### Band gap and formation energy of crystals that contain rubidium

Using GPAW 26.7.0 at the PBEsol level, we obtain the band gap and formation energy for 8 crystals that contain rubidium. The table below summarizes them. The column of mean atomic masses follows from the formulas and owes nothing to the calculations. Measured band gaps usually exceed those that PBEsol gives.

```
crystal	structure	band gap (eV)	formation energy (eV/atom)	mean atomic mass (u)
RbI	rock salt	3.797	-1.6613	106.18
RbO	P6_3/mmc	2.132	-0.9884	50.73
CsRbLa2Si8	C2	0.000	-0.1848	60.07
RbGa4Tl3Te4Se4	C222	0.734	-0.5094	112.74
Rb2Na	P-3m1	0.000	0.0220	64.64
Rb3Ta3B2O12	P-62m	2.625	-2.6621	50.64
CsRbW4N12	F-43m	0.000	0.4879	62.32
CsRbCd8As6	P2/m	0.000	-0.2093	97.95
```

A larger band gap tends to go with a lower formation energy in this table. RbI and Rb3Ta3B2O12 depart from the trend. With a band gap of 3.797 eV, RbI exceeds Rb3Ta3B2O12 (2.625 eV), yet the formation energy of RbI, −1.6613 eV/atom, is higher than that of Rb3Ta3B2O12, −2.6621 eV/atom.

The mean formation energy is 0.0313 eV/atom among the 3 crystals that contain caesium and −1.1598 eV/atom among the others. CsRbW4N12 shows the highest formation energy in the table (0.4879 eV/atom), while Rb3Ta3B2O12 shows the lowest (−2.6621 eV/atom).